**Calculated effective hole mass and band gap of crystals that contain oxygen**

Here 6 crystals that contain oxygen are set out with their effective hole mass and band gap. None of these figures is measured: each was computed with PBE+rVV10L in VASP 6.6.1. All geometries were taken from earlier relaxations with rVV10.

```
crystal	hole mass (mₑ)	band gap (eV)
PbSeO3 (P2_1/m)	2.0	2.75
WMo3O12 (Pm)	1.8	1.42
MgSnO2 (P4mm)	1.7	1.55
SnPbO2 (Cmc2_1)	1.6	1.39
GeSnO2 (P4mm)	1.1	0.86
CdSnO2 (P4mm)	0.8	0.71
```

The largest band gap in the table belongs to PbSeO3, at 2.75 eV, and the smallest to CdSnO2, at 0.71 eV. The effective hole mass and the band gap broadly rise together: the crystals with a larger effective hole mass are, for the most part, those with a larger band gap. Compare WMo3O12 with MgSnO2: WMo3O12 has the larger effective hole mass, 1.8 mₑ as against 1.7 mₑ, and yet its band gap (1.42 eV) is smaller than that of MgSnO2 (1.55 eV).